## Mean nearest-neighbour distance, minimum optical phonon frequency and maximum zone-centre phonon frequency without LO shift for a set of crystals that contain lanthanum

The values of mean nearest-neighbour distance, minimum optical phonon frequency and maximum zone-centre phonon frequency without LO shift in this table are calculated, not measured. They come from PET-OMAD-S runs in UPET for 16 crystals that contain lanthanum.

| crystal | mean nearest-neighbour distance (Å) | min. optical phonon at Γ (cm⁻¹) | max. phonon at Γ, no LO shift (cm⁻¹) |
|---|---|---|---|
| LaC2 (I4/mmm) | 1.750 | 173.4 | 1610.35 |
| LaAgW2O8 (C2/m) | 1.919 | 21.9 | 907.66 |
| La2O3 (R-3c) | 2.373 | 99.3 | 470.22 |
| LaIr2Si2 (I4/mmm) | 2.560 | 105.3 | 404.70 |
| LaRu2As2 (I4/mmm) | 2.594 | 88.8 | 269.37 |
| CaLaAg4Ge4 (C2/m) | 2.666 | 53.4 | 257.28 |
| Ca3LaGe8 (P-4m2) | 2.671 | -47.6 | 263.73 |
| LiLaPbP2 (Pmmm) | 2.683 | -54.4 | 341.86 |
| LaAlGe (P-6m2) | 2.746 | 36.4 | 340.12 |
| LaYS3 (P3m1) | 2.775 | 80.3 | 275.74 |
| LaY3Pt4Bi4 (Cm) | 2.859 | 56.3 | 173.76 |
| LaInGe (P6_3/mmc) | 2.882 | -61.0 | 217.46 |
| LaAu3 (P4/mmm) | 3.107 | -37.3 | 120.30 |
| LaAgPb2 (P4/nmm) | 3.145 | 25.1 | 125.03 |
| La2Bi (I4/mmm) | 3.330 | 33.9 | 141.73 |
| La3Sn (Cu3Au type) | 3.494 | 67.8 | 108.12 |

The mean nearest-neighbour distance is largest for La3Sn, with 3.494 Å. It is smallest for LaC2, with 1.750 Å. Where the mean nearest-neighbour distance is larger, the maximum zone-centre phonon frequency without LO shift is mostly lower. Compare LiLaPbP2 with LaRu2As2. The mean nearest-neighbour distance of LiLaPbP2 is larger, at 2.683 Å versus 2.594 Å. Its maximum zone-centre phonon frequency without LO shift, at 341.86 cm⁻¹ versus 269.37 cm⁻¹, is higher all the same.

Imaginary phonon frequencies are given here as negative numbers. A frequency of this kind means that the structure is unstable in this form.